The table lists density of states near the Fermi level, maximum atomic spin moment and degree of spin polarisation near the Fermi level for 12 crystals that contain manganese, calculated with SCAN in VASP 6.6.1. The crystal structures used here had been relaxed with PBE.

```
crystal     structure  DOS within 0.2 eV of the Fermi level (states/eV per atom)  max. spin moment of an atom (μB)  degree of spin polarisation (%)
MnCrTl2Cl6     P4/mmm                                                       0.09                               4.5                              100
Mn2NiCuSb2        R3m                                                       0.19                               4.2                               78
Mn3Co3Ni4        P4mm                                                       0.66                               3.6                               49
MnFePt2        P4/mmm                                                       0.57                               4.0                               48
Mn2Co3Ni3        P4mm                                                       0.61                               3.6                               46
BaMnSb2        I4/mmm                                                       0.47                               4.3                               46
MnFeNi3Pd3      P-4m2                                                       0.50                               3.9                               45
MnSi            P2_13                                                       0.30                               2.3                               33
MnFeNi6        P4/mmm                                                       0.44                               3.7                               32
MnSi         P6_3/mmc                                                       0.35                               3.2                                9
ZrNbMn           Imma                                                       0.81                               2.3                                9
MnB2           P6/mmm                                                       0.38                               2.2                                6
```

A larger maximum atomic spin moment generally goes with a higher degree of spin polarisation near the Fermi level, though not in every case. An exception: BaMnSb2 has a larger maximum atomic spin moment than Mn3Co3Ni4 (4.3 μB, 3.6 μB), while its degree of spin polarisation near the Fermi level of 46 % is lower than the 49 % of Mn3Co3Ni4. Of all entries, MnCrTl2Cl6 shows the largest maximum atomic spin moment (4.5 μB) and MnB2 the smallest (2.2 μB).